**Data memo: ionisation energy, electron affinity and band gap of films that contain magnesium**

The table lists the ionisation energy, electron affinity and band gap of 10 films that contain magnesium, calculated with revTPSS in VASP. Before these calculations, all structures had been relaxed with PBE.

```
crystal           crystal structure                     film  ionisation energy (eV)  electron affinity (eV)  band gap (eV)
MgScGaO4(11-20)                 R3m                    5.0 Å                    5.63                   2.499          3.127
MgSnN2(11-20)                  P3m1                    8.6 Å                    5.05                   4.784          0.265
CaMg2Bi2(11-20)                   –  10 Å, Bi at the surface                    4.13                   3.356          0.770
MgCO3(110)                     Pnma                    4.7 Å                    6.77                   2.399          4.369
MgO(001)                      Pm-3n                    9.4 Å                    4.29                   3.431          0.863
MgF2(001)                    rutile                    4.6 Å                    7.60                   1.651          5.944
Mg4CdS5(11-20)                  R3m                    8.1 Å                    6.27                   3.388          2.879
CaMg2BiAs(11-20)                  –  10 Å, As at the surface                    3.88                   3.068          0.816
MgZnO2(100)                    Pmmn                    7.6 Å                    4.79                   4.233          0.557
MgSnP2(110)                   I-42d                    8.4 Å                    5.49                   4.300          1.192
```

MgF2(001) has the largest band gap in the table, 5.944 eV, and MgSnN2(11-20) the smallest, 0.265 eV. As a rule, the band gap is larger for the crystals whose ionisation energy is higher. MgSnN2(11-20) departs from the tendency relative to CaMg2BiAs(11-20): a higher ionisation energy (5.05 eV against 3.88 eV) with a smaller band gap (0.265 eV against 0.816 eV).